# Crystals with the rock-salt structure: calculated mean nearest-neighbour distance and minimum direct gap

The following table contains calculated mean nearest-neighbour distance and minimum direct gap for 13 crystals with the rock-salt structure. All calculations used WC and were run in GPAW.

```
crystal	mean nearest-neighbour distance (Å)	minimum direct gap (eV)
BaSe	3.2838	1.996
LiH	2.0096	2.825
GeTe	2.9513	0.201
AlN	2.0274	5.553
LiF	2.0271	8.776
BaO	2.7585	1.855
NaH	2.4009	4.555
NaF	2.3232	6.237
MgO	2.1103	4.628
BaS	3.1755	2.096
CaO	2.3883	3.969
PbTe	3.2158	0.590
ZnO	2.1333	2.295
```

Across the table, the mean nearest-neighbour distance is largest for BaSe (3.2838 Å) and smallest for LiH (2.0096 Å). There is a general tendency for the minimum direct gap to decrease as the mean nearest-neighbour distance increases. NaF and LiH provide a counterexample. The mean nearest-neighbour distance of NaF is larger (2.3232 Å against 2.0096 Å), but the minimum direct gap of NaF is larger (6.237 eV against 2.825 eV). BaSe and GeTe also run counter to the trend: although the mean nearest-neighbour distance of BaSe is larger (3.2838 Å compared with 2.9513 Å), its minimum direct gap, at 1.996 eV, is larger than that of GeTe, at 0.201 eV. With a mean nearest-neighbour distance of 2.0096 Å for LiH and 2.0271 Å for LiF, the two crystals are almost equal in this respect, but the minimum direct gap is 2.825 eV for LiH and 8.776 eV for LiF. The mean nearest-neighbour distance rises steadily on going down the group in the series BaO 2.7585 Å, BaS 3.1755 Å, BaSe 3.2838 Å.